## Computed shear modulus and lattice parameter a of crystals of space group P3m1 that contain arsenic

For 18 crystals of space group P3m1 that contain arsenic, shear modulus and lattice parameter a were calculated with PBEsol in VASP. The table sums up what came out.

| crystal | shear modulus (GPa) | a (Å) |
|---|---|---|
| AlGa2As2P | 44.4 | 3.96 |
| In3SbAsP | 24.0 | 4.36 |
| Mg2AsCl | 11.7 | 4.03 |
| In3SbAs2 | 23.5 | 4.41 |
| In6As5P | 26.2 | 4.28 |
| Al2Ga2SbAs3 | 35.0 | 4.08 |
| Ga2InAsN2 | 45.7 | 3.55 |
| ZnGeAsP | 34.5 | 3.90 |
| Ga2BiAs | 25.3 | 4.22 |
| Al2InSb2As | 27.8 | 4.35 |
| In2AsP | 28.4 | 4.22 |
| Ga4In2Sb3As3 | 29.6 | 4.27 |
| Ga3As2N | 39.0 | 3.75 |
| Ga6Sb2AsP3 | 40.5 | 4.03 |
| GaAlAs2 | 40.1 | 4.00 |
| MgZnAsI | 8.8 | 4.39 |
| GaIn2As2N | 30.7 | 3.93 |
| AlIn5As3N3 | 31.5 | 3.83 |

Ga2InAsN2 comes out on top for shear modulus with 45.7 GPa, while MgZnAsI sits at the bottom with 8.8 GPa. In most cases a higher shear modulus goes along with a smaller lattice parameter a. Al2InSb2As and Mg2AsCl are a case where it does not hold. Al2InSb2As has 27.8 GPa for shear modulus and Mg2AsCl has 11.7 GPa, yet the lattice parameter a of Al2InSb2As is larger, at 4.35 Å against 4.03 Å. For shear modulus, the mean is 36.7 GPa across the 9 crystals that contain gallium and 24.0 GPa across the others.